For 16 crystals of four elements, we collect here the minimum direct gaps as obtained from PBEsol+U calculations carried out in Quantum ESPRESSO. The structures used here had previously been relaxed with PBE. The mean atomic mass is not a result of the calculations but follows directly from the chemical formula.

| crystal | structure | minimum direct gap (eV) | mean atomic mass (u) |
|---|---|---|---|
| GaInCu2O4 | P-3m1 | 1.44 | 46.95 |
| Sr2HfSi2O8 | P4bm | 3.72 | 41.38 |
| TiAl2PbO6 | R32 | 1.46 | 40.50 |
| BaTiAl2O6 | R32 | 1.78 | 33.52 |
| ZrHfPb2O6 | I4mm | 2.59 | 78.01 |
| BaSrTi2O6 | P4/mmm | 2.41 | 41.67 |
| ZrTiPb2O6 | I4mm | 2.83 | 64.95 |
| NaLiCo2O4 | P2/m | 2.15 | 26.47 |
| NaLiIr2O4 | P2/m | 1.35 | 59.80 |
| Sr7CaHf8O24 | Pm-3m | 3.74 | 61.63 |
| Ba2HfTiO6 | Fm-3m | 2.58 | 59.70 |
| TiSnPb2O6 | Amm2 | 2.03 | 67.70 |
| Zr2TiSnO8 | I-42m | 2.22 | 39.75 |
| Sr2Si2GeO8 | P4bm | 3.31 | 33.23 |
| Ba2TiSnO6 | P4/mmm | 1.86 | 53.72 |
| TiSnPb2O6 | I4mm | 2.16 | 67.70 |

The largest minimum direct gap in the table belongs to Sr7CaHf8O24 (3.74 eV), and the smallest to NaLiIr2O4 (1.35 eV). Knowing the mean atomic mass of a crystal in this set says little about its minimum direct gap. The 4 crystals that contain strontium have a mean minimum direct gap of 3.29 eV, compared with 2.04 eV for the rest.